Using EAM in LAMMPS 22 Jul 2025, we calculated the mean nearest-neighbour distance, lattice parameter c and density of 12 crystals of the WC type, and the results are collected in the table below. The mean atomic mass in the table is not a calculated result, but follows directly from each formula.

| crystal | mean nearest-neighbour distance (Å) | c (Å) | density (g/cm³) | mean atomic mass (u) |
|---|---|---|---|---|
| AlCu | 2.5859 | 4.148 | 5.85 | 45 |
| ZrAl | 3.0827 | 5.002 | 4.65 | 59 |
| CoCu | 2.5201 | 4.177 | 8.85 | 61 |
| ZrTi | 3.0415 | 4.923 | 5.66 | 70 |
| NiPd | 2.6536 | 4.327 | 10.33 | 83 |
| CoPd | 2.6412 | 4.295 | 10.41 | 83 |
| CoAg | 2.7188 | 4.433 | 9.70 | 83 |
| CuAg | 2.7377 | 4.428 | 9.54 | 86 |
| TiTa | 2.9117 | 4.823 | 10.73 | 114 |
| TaCo | 2.6553 | 4.258 | 14.30 | 120 |
| NiPt | 2.5675 | 4.127 | 16.84 | 127 |
| AuPd | 2.8165 | 4.629 | 15.84 | 152 |

Where the lattice parameter c is larger, the mean nearest-neighbour distance is usually larger as well. The trend is not without exceptions. The lattice parameter c of CoCu is larger than that of AlCu, 4.177 Å compared with 4.148 Å, but the mean nearest-neighbour distance of CoCu is smaller: 2.5201 Å against 2.5859 Å. For lattice parameter c, ZrAl sits at the upper end of the table with 5.002 Å and NiPt at the lower end with 4.127 Å. Those 3 crystals that contain copper come out at 4.251 Å for the mean lattice parameter c, and the remaining crystals at 4.535 Å.